## Crystals of space group C2 and their computed density of states near the Fermi level and formation energy

Using CP2K with PBE, the density of states near the Fermi level and formation energy were calculated for 9 crystals of space group C2, and the table below presents them side by side.

| crystal | DOS within 0.2 eV of the Fermi level (states/eV per atom) | formation energy (eV/atom) |
|---|---|---|
| InAu4Sb | 0.41 | -0.01 |
| Cu3Pt7 | 1.24 | -0.05 |
| TaWSi2Ge2 | 0.40 | -0.07 |
| ZrWSi2Ge2 | 0.29 | -0.21 |
| ScTaGa2Si2 | 0.64 | -0.27 |
| TiTaSi2Ge2 | 0.31 | -0.35 |
| CdSnTeSe | 0.21 | -0.35 |
| TiNbSi2Ge2 | 0.30 | -0.41 |
| ZrTa2Si4Ge2 | 0.23 | -0.44 |

On the whole, the density of states near the Fermi level and the formation energy rise together: where the density of states near the Fermi level is higher, the formation energy is mostly higher too, with some exceptions. A counterexample is provided by ScTaGa2Si2, whose density of states near the Fermi level of 0.64 states/eV per atom is higher than the 0.40 states/eV per atom of TaWSi2Ge2, while its formation energy (-0.27 eV/atom) is nevertheless lower than the -0.07 eV/atom of TaWSi2Ge2. If we separate out the 6 crystals that contain silicon, their mean formation energy is -0.29 eV/atom, while the others average -0.14 eV/atom.